Below are calculated values of the longitudinal speed of sound, Debye temperature and density for 11 crystals of three elements. The method throughout was SevenNet-l3i5, run in SevenNet 0.13.0.

| crystal | longitudinal speed of sound (km/s) | elastic Debye temperature (K) | density (g/cm³) |
|---|---|---|---|
| Si2Te3S (C2) | 2.66 | 162.38 | 4.0 |
| GaAlP2 (P4/mmm) | 6.14 | 432.54 | 4.0 |
| HfSiC2 (P3m1) | 5.72 | 381.00 | 7.2 |
| Lu2Mn2O7 (Fd-3m) | 6.38 | 526.75 | 7.8 |
| Al2RhRu (P2/m) | 6.16 | 427.41 | 7.9 |
| Fe3Co4Ni (P-6m2) | 5.67 | 420.82 | 8.5 |
| NiBiO3 (cubic perovskite) | 5.33 | 409.53 | 9.5 |
| Nb5Ga2W (P-4m2) | 5.34 | 337.75 | 9.5 |
| ZrHfN2 (P4/nmm) | 6.33 | 497.25 | 10.3 |
| HfMo2N3 (P6_3/mmc) | 5.43 | 446.20 | 10.4 |
| MnNi9Pt2 (P-3m1) | 5.04 | 365.64 | 11.5 |

Longitudinal speed of sound and Debye temperature broadly go together here: a higher longitudinal speed of sound usually comes with a higher Debye temperature. It does not hold for HfSiC2 against HfMo2N3: longitudinal speed of sound 5.72 km/s against 5.43 km/s, but Debye temperature 381.00 K against 446.20 K, so the Debye temperature of HfSiC2 is lower. The longitudinal speed of sound is highest for Lu2Mn2O7 (6.38 km/s) and lowest for Si2Te3S (2.66 km/s).